### Crystals that contain phosphorus: maximum zone-centre phonon frequency without LO shift and band gap

The following table gives the maximum zone-centre phonon frequency without LO shift and band gap of 6 crystals that contain phosphorus. The values are results of r2SCAN+D4 calculations carried out in VASP.

```
crystal   structure  max. phonon at Γ, no LO shift (cm⁻¹)  band gap (eV)
AlP        wurtzite                                 444.4           2.29
GaAlP2         P3m1                                 447.3           1.81
GaP        wurtzite                                 380.9           1.76
Ga2AsP         P3m1                                 362.7           1.29
InP        wurtzite                                 336.4           1.17
AlB2AsP2      I-4m2                                 709.5           0.87
```

Between maximum zone-centre phonon frequency without LO shift and band gap the table reveals no consistent trend.